The table lists 17 crystals of space group Cm that contain antimony together with their density and mean nearest-neighbour distance, as calculated with PBE in VASP. We did not calculate the mean atomic mass. It is simply worked out from the formula.

```
crystal,density (g/cm³),mean atomic mass (u),mean nearest-neighbour distance (Å)
Al2Ga4SbPN4,4.5,45,2.0166
Ga6SbAsP4,4.5,62,2.4125
Ga2In2SbP3,4.7,73,2.4847
Ta2SbPS2,8.2,96,2.5162
Al2Ga3Sb3AsP,4.6,73,2.5164
Al3Sb2P,3.7,59,2.5168
Ga2In3Sb2P3,4.9,82,2.5583
AlGa2In2Sb2As3,5.1,86,2.5663
Ga3InBi2SbP,6.1,112,2.6018
Ge2BiSbSe5,5.7,97,2.6397
Ga2In2Sb3As,5.3,101,2.6496
AlGa4Sb5,5.0,91,2.6899
Ga3SbTe5Se,5.6,105,2.6952
In5SbAs4,5.3,100,2.6955
Sn5SbAs6,6.1,97,2.7067
Na2BiSbTeS3,4.8,75,2.8277
Cs4Sb3As2P,3.8,108,3.0309
```

Where the mean atomic mass is higher, the mean nearest-neighbour distance is usually larger too. The trend does not hold for Ga3InBi2SbP compared with Na2BiSbTeS3. With 112 u against 75 u, Ga3InBi2SbP has the higher mean atomic mass, but its mean nearest-neighbour distance of 2.6018 Å is smaller than that of Na2BiSbTeS3, which is 2.8277 Å. None of the other crystals reaches the mean nearest-neighbour distance of Cs4Sb3As2P, which is 3.0309 Å, and none goes below that of Al2Ga4SbPN4, which is 2.0166 Å.